# Lattice parameter b and lattice parameter a of crystals of space group P1 that contain oxygen

Values of lattice parameter b and lattice parameter a for 8 crystals of space group P1 that contain oxygen. They were calculated in SIESTA with PBEsol. The column for mean atomic mass is not computed. It is taken from the chemical formula.

```json
[
  {"crystal": "ZrHf3O8", "b (Å)": 5.05, "mean atomic mass (u)": 62.9, "a (Å)": 5.028},
  {"crystal": "SiGe3N4O2", "b (Å)": 5.42, "mean atomic mass (u)": 33.4, "a (Å)": 5.052},
  {"crystal": "Zr3HfO8", "b (Å)": 5.07, "mean atomic mass (u)": 48.3, "a (Å)": 5.053},
  {"crystal": "Zr2HfTiO8", "b (Å)": 5.05, "mean atomic mass (u)": 44.7, "a (Å)": 5.115},
  {"crystal": "WMo3O12", "b (Å)": 5.25, "mean atomic mass (u)": 41.5, "a (Å)": 5.125},
  {"crystal": "Ta2SbAsO8", "b (Å)": 5.53, "mean atomic mass (u)": 57.2, "a (Å)": 5.174},
  {"crystal": "Mg2WMoH4O10", "b (Å)": 5.79, "mean atomic mass (u)": 27.4, "a (Å)": 5.651},
  {"crystal": "MgZnSn6O8", "b (Å)": 6.00, "mean atomic mass (u)": 58.1, "a (Å)": 5.949}
]
```

Lattice parameter a ranges from 5.028 Å for ZrHf3O8 to 5.949 Å for MgZnSn6O8. The lattice parameter b follows the lattice parameter a in most cases. A larger lattice parameter a tends to mean a larger lattice parameter b.

Zr2HfTiO8 goes against this: its lattice parameter a is larger than that of SiGe3N4O2 (5.115 Å against 5.052 Å), yet its lattice parameter b is smaller (5.05 Å against 5.42 Å). Split the table by whether the crystals contain zirconium. The 3 that do have a mean lattice parameter a of 5.065 Å. The others average 5.390 Å.